## Data for crystals of space group R3c that contain oxygen: volume per atom, formation energy and lattice parameter c

Values of volume per atom, formation energy and lattice parameter c are given for 12 crystals of space group R3c that contain oxygen. They were obtained from MACE-MPA-0 calculations run in MACE 0.3.16.

```json
[
  {"crystal": "DyGaO3", "volume per atom (Å³)": 11.7, "formation energy (eV/atom)": -2.83, "c (Å)": 13.6674},
  {"crystal": "LaScO3", "volume per atom (Å³)": 13.6, "formation energy (eV/atom)": -3.67, "c (Å)": 14.1485},
  {"crystal": "TiZnO3", "volume per atom (Å³)": 10.7, "formation energy (eV/atom)": -2.51, "c (Å)": 13.9384},
  {"crystal": "MgHfO3", "volume per atom (Å³)": 11.7, "formation energy (eV/atom)": -3.34, "c (Å)": 14.3157},
  {"crystal": "ScTiO3", "volume per atom (Å³)": 11.2, "formation energy (eV/atom)": -3.31, "c (Å)": 14.2848},
  {"crystal": "TiRuO3", "volume per atom (Å³)": 10.4, "formation energy (eV/atom)": -2.08, "c (Å)": 14.6893},
  {"crystal": "Ag3PO4", "volume per atom (Å³)": 14.5, "formation energy (eV/atom)": -1.21, "c (Å)": 10.8432},
  {"crystal": "TaAgO3", "volume per atom (Å³)": 12.5, "formation energy (eV/atom)": -2.15, "c (Å)": 13.9206},
  {"crystal": "CuSiO3", "volume per atom (Å³)": 8.8, "formation energy (eV/atom)": -1.71, "c (Å)": 12.6075},
  {"crystal": "GaBiO3", "volume per atom (Å³)": 12.6, "formation energy (eV/atom)": -1.66, "c (Å)": 13.9811},
  {"crystal": "MgPbO3", "volume per atom (Å³)": 12.5, "formation energy (eV/atom)": -1.76, "c (Å)": 14.5417},
  {"crystal": "LuAlO3", "volume per atom (Å³)": 10.2, "formation energy (eV/atom)": -3.47, "c (Å)": 12.9607}
]
```

The lattice parameter c is largest for TiRuO3 and smallest for Ag3PO4, at 14.6893 Å and 10.8432 Å respectively. Sorting by formation energy does not bring the values of lattice parameter c into any recognizable order.